### Table of density of states near the Fermi level and defect formation energy for oxygen interstitials

Here the calculated density of states near the Fermi level and defect formation energy are shown for 8 oxygen interstitials. The values come from LDA calculations carried out in Quantum ESPRESSO.

```
crystal  crystal structure                            defect  DOS within 0.4 eV of the Fermi level (states/eV per atom)  defect formation energy (eV)
TaNbN2               P-6m2  O interstitial, cell of 37 atoms                                                      0.082                         -0.07
Ti2CN                 R-3m  O interstitial, cell of 29 atoms                                                      0.299                          1.70
SrPd5               P6/mmm  O interstitial, cell of 37 atoms                                                      0.831                         -0.96
PdPtSi2             Pmn2_1  O interstitial, cell of 33 atoms                                                      0.248                         -1.14
TaNbCN                 R3m  O interstitial, cell of 29 atoms                                                      0.304                          0.32
Hf2Cu               I4/mmm  O interstitial, cell of 28 atoms                                                      0.591                         -4.78
ZrTiN2                R-3m  O interstitial, cell of 33 atoms                                                      0.321                          0.44
MgAg                  R-3m  O interstitial, cell of 33 atoms                                                      0.300                         -3.26
```

The two ends of the density of states near the Fermi level column are the O interstitial in SrPd5, whose value of 0.831 states/eV per atom is the highest, and the O interstitial in TaNbN2, whose value of 0.082 states/eV per atom is the lowest. In this table, the density of states near the Fermi level and the defect formation energy show no clear relation to each other. The crystals the O interstitial in TaNbCN and the O interstitial in MgAg have nearly the same density of states near the Fermi level, 0.304 states/eV per atom and 0.300 states/eV per atom, but clearly different values of the defect formation energy, 0.32 eV and -3.26 eV.